# Results for point defects in crystals that contain mercury: substitution energy and distance to the site's neighbours

For 10 point defects in crystals that contain mercury, the substitution energy and distance to the site's neighbours were calculated with MACE-MPA-0 in MACE 0.3.16. The results are given in the following table.

| crystal | crystal structure | defect | substitution energy (eV) | mean distance to neighbours (Å) |
|---|---|---|---|---|
| Cu2HgSnS4 | I-42m | Ge-doped, cell of 32 atoms | 0.1 | 2.302 |
| Zn3Hg3Te2Se3S | P31m | Al-doped, cell of 36 atoms | −0.1 | 2.542 |
| Hg2TeSe | P3m1 | Mn-doped, cell of 36 atoms | −0.2 | 2.688 |
| HgZnTe2 | P6_3mc | Al-doped, cell of 32 atoms | 0.5 | 2.721 |
| HgTe | P3_221 | V-doped, cell of 24 atoms | 0.4 | 2.745 |
| GaCuHg2Se4 | I-42m | Na-doped, cell of 32 atoms | −1.5 | 2.751 |
| Cd2HgS3 | Imm2 | Sb-doped, cell of 30 atoms | 1.4 | 2.773 |
| HgPd | P4/mmm | Ga-doped, cell of 32 atoms | −0.7 | 2.873 |
| ZnHg3Se2S2 | Pmm2 | Br-doped, cell of 32 atoms | −0.3 | 2.906 |
| CaHg | CsCl type | Ga-doped, cell of 32 atoms | 0.2 | 3.258 |

The substitution energy ranges from −1.5 eV for Na-doped GaCuHg2Se4 to 1.4 eV for Sb-doped Cd2HgS3. From these data, no systematic connection between distance to the site's neighbours and substitution energy can be identified. Separating the 4 crystals that contain selenium from the rest gives mean substitution energies of −0.5 eV and 0.3 eV, respectively. The energies listed are for neutral defects, where atoms are exchanged with the pure elements.